**Computed mean nearest-neighbour distances for crystals that contain germanium**

The mean nearest-neighbour distances shown here for 8 crystals that contain germanium come from PET-MAD-S 1.6+D3(BJ) calculations run in UPET 0.3.1. No calculation is needed for the mean atomic mass, since the formula fixes it.

```
crystal     structure  mean atomic mass (u)  mean nearest-neighbour distance (Å)
GeSnC2          P-4m2                  53.8                                2.045
Ge3N4          P6_3/m                  39.1                                1.828
GeO2         I4_1/amd                  34.9                                1.862
CdCu2GeSe4      I-42m                  78.5                                2.427
Si2GeO6          C222                  25.0                                1.621
Ru4Ge3Sn           R3                  92.6                                2.473
GeSn3Se3S5         Pm                  68.8                                2.548
Zn2GeSnS6          R3                  51.4                                2.392
```

There is a general tendency here: the mean atomic mass is mostly higher where the mean nearest-neighbour distance is larger. Compare GeO2 with Ge3N4. Although the mean nearest-neighbour distance of GeO2 is larger (1.862 Å against 1.828 Å), its mean atomic mass is lower, at 34.9 u against 39.1 u. CdCu2GeSe4 and Zn2GeSnS6 have nearly the same mean nearest-neighbour distance (2.427 Å and 2.392 Å), but clearly different values of mean atomic mass: 78.5 u and 51.4 u. The largest mean nearest-neighbour distance in the table belongs to GeSn3Se3S5, at 2.548 Å, and the smallest mean nearest-neighbour distance belongs to Si2GeO6, at 1.621 Å.